**Calculated density and Young's modulus of crystals that contain lead**

Listed here are 18 crystals that contain lead with their density and Young's modulus, each obtained from a PET-OMAD-S calculation in UPET 0.3.1. Whether each of these crystals can actually be made is not shown by such calculations. Some of them exist only on paper.

```
crystal	structure	density (g/cm³)	Young's modulus (GPa)
Ge3PbO8	Immm	7.23	203
PdPtPbSb	P3m1	12.47	83
Si3Ge5SnPb	Cm	5.29	79
SiGe2Pb	Cm	6.10	67
Pb4SeS3	Pm-3m	7.88	64
CaPb3Se4	Pm-3m	7.30	61
Pb3TeSeS	P3m1	8.19	60
MgSn2Pb3Te6	C2/m	7.28	58
Sn2Pb6Se7S	Imm2	7.75	55
Cu2HgPbSeS3	Cm	6.59	51
Ge2SnPb	P3m1	6.50	49
CdAg5Pb2	Pmm2	10.97	49
Sr2Hf2Pb2Bi	Cc	9.40	43
GeSnPb2	P-4m2	7.23	38
CsPbICl2	P4/mmm	4.50	18
PbBr2	Pnma	6.78	16
Cs4SnPbCl12	P4/mmm	3.80	15
Pb3C	Pm	9.12	14
```

In this table, Young's modulus and density show no clear relation to each other.